Poisson's ratio and transverse speed of sound of crystals of three elements

This table gives Poisson's ratio and transverse speed of sound for 17 crystals of three elements. They were computed in UPET at the PET-OMat-S level.

```
crystal           Poisson's ratio  transverse speed of sound (km/s)
Sc3BBi (Pm-3m)             0.1831                               3.3
Hf3VB4 (Pm)                0.1839                               3.8
Li18Si7Ge (P3m1)           0.1978                               4.2
Sc7InN8 (R-3m)             0.2172                               5.3
Ga2InP3 (P6_3mc)           0.2539                               3.1
Ga2TlP3 (I-4m2)            0.2561                               2.6
MnGeS2 (C2/m)              0.2579                               2.9
Zr3Te2Se (Cmcm)            0.2617                               2.7
YIn2N3 (C2/c)              0.2667                               3.5
Zn3TeN4 (Pmn2_1)           0.2702                               3.4
YIn3N4 (Cmmm)              0.2840                               3.4
Ta3W4Mo (Pm)               0.3281                               2.4
Ir3WO8 (Immm)              0.3351                               2.9
Al8Sn3C3 (C2/m)            0.3532                               2.4
CoCu4Ag (Cm)               0.3562                               2.1
Ni3RuSi8 (Pm-3m)           0.3756                               2.9
CoNiGe4 (R-3m)             0.3765                               2.1
```

- Averaged over the 4 crystals that contain nitrogen, the transverse speed of sound is 3.9 km/s. For the rest it is 2.9 km/s.
- Across the table, the transverse speed of sound tends to be lower in crystals whose Poisson's ratio is higher.
- YIn3N4 and Ga2TlP3 go against this tendency. The Poisson's ratio of YIn3N4 is higher (0.2840 against 0.2561), yet its transverse speed of sound is higher: 3.4 km/s against 2.6 km/s.
- YIn2N3 compared with Ga2InP3 gives a second exception. Its Poisson's ratio is higher (0.2667 against 0.2539), and its transverse speed of sound is nevertheless higher (3.5 km/s against 3.1 km/s).